For 9 crystals that contain copper we compute the mean nearest-neighbour distance and longitudinal speed of sound with EAM, using LAMMPS 22 Jul 2025, and collect the results in the table below.

| crystal | structure | mean nearest-neighbour distance (Å) | longitudinal speed of sound (km/s) |
|---|---|---|---|
| CoNi6Cu | P4/mmm | 2.492 | 5.62 |
| Co2NiCu | P2/m | 2.509 | 5.40 |
| CoNiCu | Imm2 | 2.506 | 5.37 |
| Co5NiCu2 | P4/mmm | 2.497 | 5.29 |
| Co2Cu | CdI2 type | 2.503 | 5.12 |
| CoCu | R-3m | 2.523 | 4.99 |
| FeCu | R-3m | 2.553 | 4.64 |
| Fe5Cu3 | I4/mmm | 2.555 | 4.47 |
| FeNiCu5Pt | Amm2 | 2.518 | 4.31 |

The longitudinal speed of sound and the mean nearest-neighbour distance largely run against each other: where the longitudinal speed of sound is higher, the mean nearest-neighbour distance is usually smaller. Co2NiCu and Co5NiCu2 depart from the trend. With a longitudinal speed of sound of 5.40 km/s, Co2NiCu exceeds Co5NiCu2 (5.29 km/s), yet the mean nearest-neighbour distance of Co2NiCu, 2.509 Å, is larger than that of Co5NiCu2, 2.497 Å. Fe5Cu3 shows the largest mean nearest-neighbour distance in the table (2.555 Å), while CoNi6Cu shows the smallest (2.492 Å).